# Table of band gaps for crystals that contain gallium

This page collects calculated band gaps for 8 crystals that contain gallium. The calculations used RPBE in GPAW. Structure relaxation was done separately, with LDA. Note on the mass column: these values come from the formulas, not from the calculations.

| crystal | structure | band gap (eV) | mean atomic mass (u) |
|---|---|---|---|
| Ga3AlN4 | P-43m | 2.61 | 37 |
| YAlGa2N4 | Pm | 1.81 | 39 |
| AlGa6InAs6P2 | Cm | 0.90 | 67 |
| GaInAsN | R3m | 0.00 | 68 |
| GaIn7As2P6 | Pm | 0.70 | 76 |
| Al2Ga3BSb5As | Cm | 0.25 | 80 |
| GaInSb2 | R3m | 0.00 | 107 |
| GaAuTe2 | P3m1 | 0.00 | 130 |

On the whole, the mean atomic mass is lower in crystals whose band gap is larger. Compare Al2Ga3BSb5As (band gap 0.25 eV, mean atomic mass 80 u) with GaInAsN (band gap 0.00 eV, mean atomic mass 68 u). Here the crystal with the larger band gap has the higher mean atomic mass.